Crystals of space group R3m and their calculated mean nearest-neighbour distances

The table below lists the mean nearest-neighbour distances of 9 crystals of space group R3m, calculated with PBEsol in VASP. The mean atomic mass is not a calculated quantity but follows directly from the chemical formula.

```
crystal      mean nearest-neighbour distance (Å)  mean atomic mass (u)
ZnHg7Te5Se3                                2.703                 146.5
BeHg2PbTe4                                 2.713                 141.0
Cd8Te3Se4S                                 2.640                 101.9
Sb3AsSe3                                   2.478                  96.7
Cd2AsCl                                    2.601                  83.8
TaNb2Co7Mo3                                2.466                  82.1
LiScTeSe                                   2.628                  64.6
Al3AsSe3                                   2.597                  56.1
Al2In3AsN4                                 2.048                  52.9
```

The largest mean nearest-neighbour distance in the table is that of BeHg2PbTe4, at 2.713 Å, whereas Al2In3AsN4, at 2.048 Å, has the smallest. For most of the crystals, a larger mean nearest-neighbour distance goes together with a higher mean atomic mass. An exception is LiScTeSe: its mean nearest-neighbour distance (2.628 Å) is larger than that of Sb3AsSe3 (2.478 Å), yet its mean atomic mass (64.6 u) is lower than that of Sb3AsSe3 (96.7 u).